Surface energy and mean nearest-neighbour distance, films that contain sulfur

Listed below are 15 films that contain sulfur. Their surface energy and mean nearest-neighbour distance were calculated in UPET with PET-OMAD-S.

```
crystal            crystal structure    film  surface energy (J/m²)  mean nearest-neighbour distance (Å)
RuS2(001)                       Pnnm   9.0 Å                  1.603                                2.211
IrSbS(100)                    Pmn2_1   7.7 Å                  1.432                                2.355
PdPtS2(110)                     Pmm2   9.0 Å                  0.883                                2.270
ZnS(10-10)                    P6_3mc  11.1 Å                  0.864                                2.239
CuSiAsS(11-20)                   R3m   7.5 Å                  0.587                                2.217
KYS2(11-20)                     R-3m   4.1 Å                  0.570                                2.707
NbS2(100)                     rutile   9.0 Å                  0.568                                2.369
Mg4CdS5(100)                   I-4m2   4.0 Å                  0.498                                2.374
MgZn3SeS3(11-20)                 R3m   9.9 Å                  0.451                                2.314
Mg3HgSeS3(11-20)                P3m1   8.3 Å                  0.444                                2.423
MgZnCd2S4(11-20)                P3m1   4.0 Å                  0.374                                2.356
Zn2CdHgS4(11-20)                P3m1   5.9 Å                  0.343                                2.321
CdHgSeS(11-20)                   R3m   8.6 Å                  0.264                                2.514
SnSb2Te2S2(10-11)               R-3m  10.6 Å                  0.208                                2.680
KAgSb2S4(100)                     C2  13.6 Å                  0.105                                2.530
```

Of all entries, KYS2(11-20) has the largest mean nearest-neighbour distance and RuS2(001) the smallest mean nearest-neighbour distance, with 2.707 Å and 2.211 Å. Mostly, a crystal with a larger mean nearest-neighbour distance has a lower surface energy. For KYS2(11-20) the mean nearest-neighbour distance is larger than for Zn2CdHgS4(11-20) (2.707 Å, 2.321 Å), but the surface energy is higher (0.570 J/m², 0.343 J/m²). For IrSbS(100) and Mg4CdS5(100), mean nearest-neighbour distance is nearly equal at 2.355 Å and 2.374 Å, yet surface energy is 1.432 J/m² and 0.498 J/m².